Elastic constant C13, elastic constant C44 and Young's modulus of crystals that contain strontium

Here we look at 13 crystals that contain strontium. For each one, the table gives the elastic constant C13, elastic constant C44 and Young's modulus, calculated with SevenNet-l3i5 using SevenNet. Calculations of this kind do not tell us whether all of these crystals can actually be made. Some of them exist only on paper.

```
crystal,structure,C13 (GPa),C44 (GPa),Young's modulus (GPa)
Sr2CaRu3O9,P4/mmm,114.5,50.57,141.2
Sr2MnAlO6,P4/mmm,93.9,82.15,186.5
Ba2SrTi3O9,P-3m1,91.8,92.99,246.0
SrCaSn2O6,P4/mmm,76.4,68.67,209.2
Sr3HfSnO7,I4mm,74.6,63.75,187.0
Sr2ZrPbO6,P4/mmm,71.2,58.60,174.7
Sr2NbAsO6,P4/mmm,70.7,51.02,164.2
Sr4ZrO6,R-3c,47.1,46.83,112.8
Sr4CaO5,I4/m,44.4,53.73,138.9
SrAl2GaAs,P3m1,37.6,15.65,39.8
SrMg2N2,P4mm,37.0,1.96,54.7
Sr3ZnFe2O6,P4/mmm,33.6,33.12,125.4
BaSr5GaBiO2,P4/mmm,16.2,14.93,40.7
```

- The Young's modulus spans a range from 39.8 GPa for SrAl2GaAs up to 246.0 GPa for Ba2SrTi3O9. These are the lowest and highest values in the table.
- In this table, a higher Young's modulus mostly comes with a higher elastic constant C44. We should read this as a tendency, since not every pair of crystals follows it.
- We can see an exception when we compare SrMg2N2 with SrAl2GaAs. SrMg2N2 has the higher Young's modulus (54.7 GPa against 39.8 GPa), and yet its elastic constant C44 of 1.96 GPa is lower than the 15.65 GPa of SrAl2GaAs.